# Calculated mean nearest-neighbour distance, density of states near the Fermi level and work function of single layers

This table covers 11 single layers. The mean nearest-neighbour distance, density of states near the Fermi level and work function shown for each were calculated with rev-vdW-DF2, with VASP as the code.

| crystal | mean nearest-neighbour distance (Å) | DOS within 0.2 eV of the Fermi level (states/eV per atom) | work function (eV) |
|---|---|---|---|
| CoSb2Te4 | 2.837 | 0.4 | 4.245 |
| ReW2S6 | 2.412 | 0.5 | 4.249 |
| MnGe2Te4 | 2.742 | 0.4 | 4.852 |
| Hf3Te2Se2S2 | 2.631 | 0.2 | 5.104 |
| MnGe2Se4 | 2.532 | 0.3 | 5.305 |
| In2SnSe4 | 2.752 | 0.3 | 5.466 |
| NiSBr | 2.300 | 0.6 | 5.620 |
| GeSe2 | 2.581 | 0.3 | 5.763 |
| CuSe | 2.442 | 0.7 | 5.844 |
| CoSBr | 2.286 | 0.3 | 5.877 |
| IrO2 | 2.027 | 0.9 | 6.641 |

Of all the crystals listed, CoSb2Te4 has the largest mean nearest-neighbour distance at 2.837 Å, while IrO2 has the smallest at 2.027 Å. Broadly speaking, the crystals whose work function is larger are the ones whose mean nearest-neighbour distance is smaller. The trend does not hold for In2SnSe4 and ReW2S6. The work function is 5.466 eV for In2SnSe4 and 4.249 eV for ReW2S6, while the mean nearest-neighbour distance is 2.752 Å for In2SnSe4, which is larger than the 2.412 Å of ReW2S6.